**Screening crystals that contain molybdenum by density and mean nearest-neighbour distance**

Here we give the density and mean nearest-neighbour distance for 8 crystals that contain molybdenum. These are calculated values, obtained with mBEEF in VASP 6.6.1. The mean atomic mass is not a calculated result. It follows directly from the chemical formula.

| crystal | structure | density (g/cm³) | mean nearest-neighbour distance (Å) | mean atomic mass (u) |
|---|---|---|---|---|
| Al5Mo | P6_322 | 4.26 | 2.730 | 38 |
| Mo2P3 | P-6m2 | 6.18 | 2.306 | 57 |
| MoN2 | P6_3/mmc | 7.31 | 1.618 | 41 |
| Nb3Al2Mo3 | R32 | 8.10 | 2.584 | 78 |
| MoC | WC type | 8.79 | 2.183 | 54 |
| Mo3B2 | P4/mbm | 9.17 | 2.175 | 62 |
| PtMo3 | Pm-3n | 13.26 | 2.545 | 121 |
| W3Mo | Fm-3m | 17.43 | 2.716 | 162 |

The mean nearest-neighbour distance ranges from 1.618 Å for MoN2 to 2.730 Å for Al5Mo. We see no consistent pattern linking mean nearest-neighbour distance to mean atomic mass among these crystals. With almost equal mean nearest-neighbour distance, 2.730 Å for Al5Mo and 2.716 Å for W3Mo, the two crystals still differ clearly in mean atomic mass: 38 u and 162 u.